# Table of net spin moments per atom for crystals that contain manganese

We calculated net spin moments per atom for 6 crystals that contain manganese. The method was revPBE. The program was FLEUR MaX-R8.1. The results are listed below. Before these calculations, all structures had been relaxed with PBE. The mean atomic mass follows directly from the formula of each crystal.

```
crystal    structure  mean atomic mass (u)  net moment per atom (μB)
Mn3NiPdPt       Pmm2                  87.5                     2.227
Mn2ZnTe4      spinel                  98.0                     1.125
YMn6Sn6       P6/mmm                  87.0                     1.014
MnCoB2        Pmn2_1                  33.9                     0.491
MnCr2O4       spinel                  31.8                     0.143
MnO             R-3m                  35.5                     0.000
```

Where the net spin moment per atom is larger, the mean atomic mass is usually higher too. Compare Mn3NiPdPt with Mn2ZnTe4. The net spin moment per atom of Mn3NiPdPt, 2.227 μB, is larger than the 1.125 μB of Mn2ZnTe4. The mean atomic mass of Mn3NiPdPt, 87.5 u, is lower than the 98.0 u of Mn2ZnTe4. This goes against the tendency. The net spin moment per atom ranges from 0.000 μB for MnO to 2.227 μB for Mn3NiPdPt.